For 9 crystals of space group P2/m, the table gives the degree of spin polarisation near the Fermi level, maximum atomic spin moment and Fermi velocity that PBEsol calculations in FLEUR MaX-R8.1 yield.

```
crystal   degree of spin polarisation (%)  max. spin moment of an atom (μB)  mean Fermi velocity (×10⁵ m/s)
FeNiPd2                             69.69                             3.038                             3.0
FeNiPt2                             59.39                             2.990                             3.4
FeCoNiPt                            54.69                             2.877                             3.3
FeCoNiPd                            67.61                             2.835                             3.2
FeCo2Ni                             57.62                             2.552                             3.0
MnFeCoNi                            42.89                             1.877                             2.4
Co2CuAg                             68.88                             1.701                             3.0
CoNiRu2                             19.88                             1.689                             2.3
CoCuAg2                             67.16                             1.620                             2.9
```

Of all entries, FeNiPt2 has the highest Fermi velocity, at 3.4 ×10⁵ m/s, and CoNiRu2 the lowest Fermi velocity, at 2.3 ×10⁵ m/s. When we move to crystals whose maximum atomic spin moment is larger, the Fermi velocity mostly becomes higher too. FeNiPd2 runs against this tendency: its maximum atomic spin moment is larger than that of FeCoNiPt (3.038 μB against 2.877 μB), yet its Fermi velocity is lower (3.0 ×10⁵ m/s against 3.3 ×10⁵ m/s).